Gap between filled and empty levels and distance to the site's neighbours of point defects in crystals that contain bromine: calculated values

We calculated the gap between filled and empty levels and distance to the site's neighbours of 7 point defects in crystals that contain bromine with PBE+D3(BJ), using Quantum ESPRESSO 7.5, and collected the results in the table below.

| crystal | crystal structure | defect | gap between filled and empty levels (eV) | mean distance to neighbours (Å) |
|---|---|---|---|---|
| MgBr2 | CdI2 type | 25% In, −0.5% biaxial strain in the (0001) plane | 0.00 | 2.84 |
| AuBr | I4_1/amd | 25% Cd | 0.00 | 2.85 |
| Ca2H2BrCl | P4mm | S-doped, cell of 24 atoms | 0.00 | 2.83 |
| BiSBr | Pnma | 12.5% Pb | 0.00 | 2.91 |
| HgIBr | P-4m2 | 25% Te | 0.05 | 2.73 |
| MgCdI2Br2 | Pmm2 | 25% Te | 0.30 | 2.78 |
| SbBr3 | C2/m | I-doped, cell of 32 atoms | 2.16 | 3.00 |

No clear relation between the gap between filled and empty levels and the distance to the site's neighbours was found in this table. The largest distance to the site's neighbours in the table was found for I-doped SbBr3, at 3.00 Å, and the smallest for HgIBr with 25% Te, at 2.73 Å.